Band gap and mean nearest-neighbour distance of crystals of space group P4/mmm that contain iodine: calculated values

Calculations were carried out with CP2K at the LDA level for 7 crystals of space group P4/mmm that contain iodine. The band gap and mean nearest-neighbour distance obtained are listed below.

```
crystal   band gap (eV)  mean nearest-neighbour distance (Å)
Na3I2Br            1.92                               3.3088
Tl3I2Br            1.23                               3.4619
CsPbI2Br           0.93                               3.2227
LaSc2S4I           0.43                               2.5620
CuI2               0.00                               2.5690
MnI2               0.00                               2.6881
MgI2               0.00                               2.7865
```

A tendency is observed for the band gap to be larger where the mean nearest-neighbour distance is larger. Not every pair fits. For MnI2 the mean nearest-neighbour distance is 2.6881 Å and the band gap is 0.00 eV. For LaSc2S4I they are 2.5620 Å and 0.43 eV. The band gap of MnI2 is smaller, although its mean nearest-neighbour distance is larger. Averaged over the 3 crystals that contain bromine, the band gap is 1.36 eV. For the remaining crystals, the average is 0.11 eV.

With LDA, band gaps are generally obtained smaller than the measured values.